### Crystals of space group P4mm: Young's modulus, elastic constant C44, density of states near the Fermi level and Debye temperature

For 12 crystals of space group P4mm, the table gives the Young's modulus, elastic constant C44, density of states near the Fermi level and Debye temperature as calculated with PBEsol in VASP.

```
crystal     Young's modulus (GPa)  C44 (GPa)  DOS within 0.2 eV of the Fermi level (states/eV per atom)  elastic Debye temperature (K)
Cu2Ag2TeSe                  36.70        7.1                                                      0.132                            159
NaScCdHg                    49.31       29.5                                                      0.745                            194
NbAlCoRu                   211.03       74.0                                                      0.715                            425
NbAlCoCu                   220.55      128.8                                                      0.622                            469
TaNb2Ru2W                  223.86       86.0                                                      0.819                            334
ZnIrRuSn                   230.73       95.6                                                      0.376                            347
Al3PtRhIr                  234.30      106.8                                                      0.233                            386
NbAlRhRu                   246.51      111.7                                                      0.638                            433
MnAl2Mo3                   255.06       94.1                                                      0.668                            491
Al3NiIrRu                  303.05      126.3                                                      0.272                            507
Nb2Si2CN                   341.16      131.9                                                      0.327                            670
TiCr2WC2                   425.65      140.3                                                      0.603                            640
```

A higher Debye temperature mostly goes with a higher Young's modulus in this table. The tendency does not hold for NbAlCoCu and Al3PtRhIr: NbAlCoCu has the higher Debye temperature, 469 K against 386 K, but a lower Young's modulus, 220.55 GPa against 234.30 GPa.